Formation energy and mean nearest-neighbour distance of crystals of space group P4/nmm

Calculated values of formation energy and mean nearest-neighbour distance for 11 crystals of space group P4/nmm follow. All runs used PET-OMat-S in UPET.

| crystal | formation energy (eV/atom) | mean nearest-neighbour distance (Å) |
|---|---|---|
| Al4CuRu | -0.247 | 2.518 |
| FeCo | 0.045 | 2.456 |
| NiAg2Sn | -0.026 | 2.734 |
| NaZnSb | -0.295 | 2.945 |
| MnFeP | -0.496 | 2.250 |
| ZnCr4Ga | 0.062 | 2.478 |
| TiNi | -0.327 | 2.497 |
| ZrNiGe2 | -0.590 | 2.590 |
| SnPbSe2 | -0.500 | 3.026 |
| HfCoNiSi2 | -0.754 | 2.374 |
| CrBrCl | -0.539 | 2.792 |

The highest formation energy belongs to ZnCr4Ga, the lowest to HfCoNiSi2. Mean nearest-neighbour distance and formation energy show no clear relation in this table. ZnCr4Ga (2.478 Å) and TiNi (2.497 Å) nearly match in mean nearest-neighbour distance. In formation energy they differ clearly, 0.062 eV/atom against -0.327 eV/atom.